For 17 crystals that contain hafnium, the table gives shear modulus, transverse speed of sound and minimum optical phonon frequency as calculated with MACE-MPA-0 in MACE 0.3.16.

| crystal | shear modulus (GPa) | transverse speed of sound (km/s) | min. optical phonon at Γ (cm⁻¹) |
|---|---|---|---|
| HfVMn2 (Heusler) | 65 | 2.522 | 208.70 |
| HfTiCN (P4/mmm) | 192 | 4.494 | 184.08 |
| Hf2Ti3NbC6 (C2/m) | 190 | 4.809 | 126.17 |
| Zr2Hf3CN4 (Immm) | 158 | 3.808 | 102.65 |
| ZrHfTiN3 (P3m1) | 136 | 3.910 | 102.02 |
| Zr2Hf2C3N (R3m) | 188 | 4.399 | 92.72 |
| HfWCN (P3m1) | 85 | 2.430 | 88.08 |
| Hf2AlC (Imm2) | 71 | 2.594 | 86.43 |
| Hf2NbCr2N5 (R3m) | 110 | 3.317 | 79.92 |
| Zr2Hf2N3 (R3m) | 90 | 2.980 | 71.96 |
| ZrHfMoN3 (Imm2) | 85 | 3.016 | 71.18 |
| MgHf4Al6Au (C2/m) | 82 | 3.111 | 64.75 |
| HfNbWC3 (P3m1) | 172 | 3.782 | 61.82 |
| HfTaSi2 (P4/mmm) | 72 | 2.723 | 58.47 |
| HfTiGe2 (Pmma) | 29 | 1.825 | 28.25 |
| HfP2S6 (Fdd2) | 5 | 1.271 | 26.44 |
| HfSn3Se8 (Cmmm) | 9 | 1.216 | −58.20 |

The highest shear modulus in the table belongs to HfTiCN, 192 GPa, the lowest to HfP2S6, 5 GPa. Crystals with a higher shear modulus mostly have a higher transverse speed of sound as well. Against this tendency, HfWCN has a higher shear modulus than HfTaSi2 (85 GPa against 72 GPa) and yet a lower transverse speed of sound (2.430 km/s against 2.723 km/s). Zr2Hf2N3 and MgHf4Al6Au also run against the tendency, since the shear modulus is higher for Zr2Hf2N3 (90 GPa against 82 GPa) but the transverse speed of sound of Zr2Hf2N3 (2.980 km/s) is lower than that of MgHf4Al6Au (3.111 km/s). The 7 crystals that contain carbon have a mean shear modulus of 151 GPa, the others one of 68 GPa. Negative entries in the table denote imaginary frequencies. Where one appears, the structure is not stable in this form.